This report covers 10 crystals that contain iridium. Their product of resistivity and mean free path and bulk modulus were obtained from r2SCAN calculations carried out in the unnamed plane-wave code and are given in the following table.

```
crystal,resistivity × mean free path (×10⁻¹⁶ Ω m²),bulk modulus (GPa)
NbIrRu2 (P4/mmm),5.70,305.5
Pt2RhIr (P3m1),5.13,291.5
AgIrW2 (Pmm2),10.24,285.2
NiAgIr2 (P4/mmm),5.41,246.8
AgRhIr2 (P3m1),6.01,246.2
CuIr (Pmmn),7.68,234.2
IrWGe2 (Heusler),9.85,228.6
Ir2Sb (antifluorite),10.59,218.2
Ag2RhIr (P3m1),8.08,178.8
IrSn2 (fluorite),12.07,129.2
```

A higher bulk modulus is, for the most part, accompanied by a smaller product of resistivity and mean free path. AgIrW2 and CuIr form an exception: the higher bulk modulus belongs to AgIrW2 (285.2 GPa, compared with 234.2 GPa), whereas its product of resistivity and mean free path (10.24 ×10⁻¹⁶ Ω m²) is larger than that of CuIr (7.68 ×10⁻¹⁶ Ω m²). The values of bulk modulus are bounded by those of NbIrRu2 and IrSn2, at 305.5 GPa and 129.2 GPa respectively.